For 10 crystals of space group Pm, the mean nearest-neighbour distance and formation energy were calculated with PBEsol, using the unnamed plane-wave code. The table collects the results. Mean atomic masses are given by the formula of each crystal and are not results of the calculations.

```
crystal,mean atomic mass (u),mean nearest-neighbour distance (Å),formation energy (eV/atom)
Mg4ClF7,22.14,2.040,-3.2218
BaPbIClF2,90.81,2.763,-2.4201
Ta2AlCN2,71.48,2.067,-0.5555
MgCd5Te6,112.66,2.802,-0.4527
Al6In2As5N3,50.51,2.128,-0.4272
Au3Pd5Sn8,129.54,2.729,-0.4251
BaCa7Pb16,155.54,3.224,-0.3791
HfTaW2Si4,104.93,2.516,-0.3432
Al3In5Sb6P2,90.47,2.599,-0.1136
Si3C,24.07,1.953,0.2689
```

The formation energy ranges from -3.2218 eV/atom for Mg4ClF7 to 0.2689 eV/atom for Si3C. Knowing the mean atomic mass of a crystal here says little about its formation energy. Calculations of this kind do not show whether all of these crystals can be made. Some of them exist only on paper.